Table of computed formation energy, mean nearest-neighbour distance, net spin moment per atom and band gap for crystals that contain zinc

For 7 crystals that contain zinc, the table reports the formation energy, mean nearest-neighbour distance, net spin moment per atom and band gap. All entries come from PBEsol calculations that we run in the unnamed code.

```
crystal             formation energy (eV/atom)  mean nearest-neighbour distance (Å)  net moment per atom (μB)  band gap (eV)
ZnCdNi4O8 (I-4)                         −0.948                                1.896                     0.281           0.00
Zn7CuO8 (Amm2)                          −1.309                                1.957                     0.061           0.00
MnZn2S3 (I-4m2)                         −0.728                                2.321                     0.000           1.73
CaZn5CdCo5 (P3m1)                        0.062                                2.516                     0.520           0.00
MnZn3 (Cu3Au type)                      −0.012                                2.636                     0.582           0.00
V2Zn5In (C222)                           0.169                                2.664                     0.606           0.00
NdSmZn2 (Heusler)                       −0.270                                3.127                     2.448           0.00
```

The mean nearest-neighbour distance and the net spin moment per atom follow a common trend: where the mean nearest-neighbour distance is larger, the net spin moment per atom is usually larger too. MnZn2S3 and ZnCdNi4O8 illustrate a departure: the mean nearest-neighbour distance is 2.321 Å for MnZn2S3 and 1.896 Å for ZnCdNi4O8, but the net spin moment per atom of MnZn2S3 (0.000 μB) is smaller than that of ZnCdNi4O8 (0.281 μB). The largest mean nearest-neighbour distance belongs to NdSmZn2 (3.127 Å) and the smallest mean nearest-neighbour distance to ZnCdNi4O8 (1.896 Å).

Band gaps calculated with PBEsol are usually smaller than measured ones.